### Crystals of 5 elements and their density and mean nearest-neighbour distance

The table below lists the density and mean nearest-neighbour distance of 21 crystals of 5 elements, calculated with r2SCAN in the unnamed code.

```
crystal	structure	density (g/cm³)	mean nearest-neighbour distance (Å)
Na4AlGaNi2F14	C2/m	3.62	1.9543
Li4MnFe3As4O16	Pm	4.26	1.8058
Al2Ga2AsPN2	P2	4.36	2.0827
AlGa4InAs3P3	P1	4.57	2.4072
ZnCuAgSnS4	I-4	4.71	2.3600
MgZn4HgSe2S4	Cm	4.84	2.3859
ScIn4SbAs5N	P3m1	5.16	2.5334
ScZn2Al2InO8	C2/m	5.17	1.9618
AlGa2InAs3N	Cm	5.23	2.2132
GaAg2BTe2Se2	C2	5.98	2.3343
BaSrZrNbO6	F-43m	5.99	2.2090
NaLaZrHfO6	Cm	6.54	2.1405
SrLaCuTeO6	F-43m	6.62	2.1345
BaSrZrHfO6	P2/m	6.84	2.2188
ZnAu2SnSe3S	Cm	7.00	2.4318
ZnHg3Te2SeS	Cm	7.25	2.5866
ZrHfTi3MoN6	Cm	7.87	2.1205
BaZrHfPbO6	Pmmm	8.14	2.2527
SrHfSnPbO6	Pmmm	8.31	2.2098
TaV2MoCN3	P3m1	9.33	2.1102
Ni2PdPtSiGe3	Pm	9.51	2.3762
```

Knowing the density of a crystal here tells you little about its mean nearest-neighbour distance.